For 11 films that contain scandium, I computed the work function and density of states near the Fermi level with the unnamed plane-wave code at the HSE06 level, and the results are collected in the following table. Before these calculations, I relaxed the crystal structures with r2SCAN.

```
crystal          crystal structure    film  work function (eV)  DOS within 0.2 eV of the Fermi level (states/eV per atom)
ScWO4(010)                    Cmmm   6.9 Å                4.45                                                       0.31
ScPd7As2(100)               I4/mmm   4.0 Å                4.38                                                       0.32
ScInPdPt(110)                F-43m   6.9 Å                4.21                                                       0.39
Sc2BiP(11-20)             P6_3/mmc   7.6 Å                4.10                                                       0.09
ScInCu(11-20)             P6_3/mmc   4.5 Å                4.07                                                       0.62
Mg2Sc6O(111)                 Fm-3m   5.2 Å                3.90                                                       1.27
Sc6In2O(111)                 Fm-3m  10.3 Å                3.89                                                       0.87
Sc4GaPt3(11-20)               R-3m   9.3 Å                3.67                                                       0.52
Sc5NiAg4(110)               P4/mmm   9.3 Å                3.46                                                       0.72
MgSc2N(10-10)             P6_3/mmc  13.9 Å                3.16                                                       0.62
Sc2Sb(101)                  P4/nmm  14.7 Å                2.73                                                       0.72
```

As a tendency, the work function and the density of states near the Fermi level run in opposite directions: the crystals whose work function is larger mostly have a density of states near the Fermi level that is lower. The tendency does not hold for Mg2Sc6O(111) and MgSc2N(10-10). The work function is 3.90 eV for Mg2Sc6O(111) and 3.16 eV for MgSc2N(10-10), so it is larger for Mg2Sc6O(111), whereas the density of states near the Fermi level of Mg2Sc6O(111) (1.27 states/eV per atom) is higher than that of MgSc2N(10-10) (0.62 states/eV per atom).